### The distance to the site's neighbours, substitution energy and change in volume per atom of point defects in crystals that contain nickel

Here I collect 8 point defects in crystals that contain nickel and give their distance to the site's neighbours, substitution energy and change in volume per atom, each calculated with PET-OMAD-S using UPET.

```
crystal     crystal structure                                                             defect  mean distance to neighbours (Å)  substitution energy (eV)  change in volume (%)
NiPtIr2Si4                 Pm                                         Au-doped, cell of 32 atoms                            2.625                      1.54                  0.67
CoNiSi4                  R-3m                                         Cu-doped, cell of 24 atoms                            2.513                      1.09                  0.20
NiMoP                   P-62m                                         Sb-doped, cell of 27 atoms                            2.389                      2.98                  3.35
MgNi3C                  Pm-3m                                          P-doped, cell of 40 atoms                            2.113                     -0.54                  3.74
ScNi2Sb               Heusler                                         Si-doped, cell of 32 atoms                            2.464                     -0.64                 -1.59
NiSb2                    Pnnm                                         Pb-doped, cell of 24 atoms                            2.737                      0.44                  0.69
NiCuAgSn                F-43m                                         Sb-doped, cell of 32 atoms                            2.652                      0.33                  0.26
NiSi2                    Immm  As-doped, +2% biaxial strain in the (110) plane, cell of 24 atoms                            2.416                      0.83                  1.11
```

The substitution energy ranges from -0.64 eV for Si-doped ScNi2Sb to 2.98 eV for Sb-doped NiMoP. There is no clear tendency linking the substitution energies and the changes in volume per atom of these crystals.

For these neutral defects, the energies refer to atoms exchanged with the pure elements.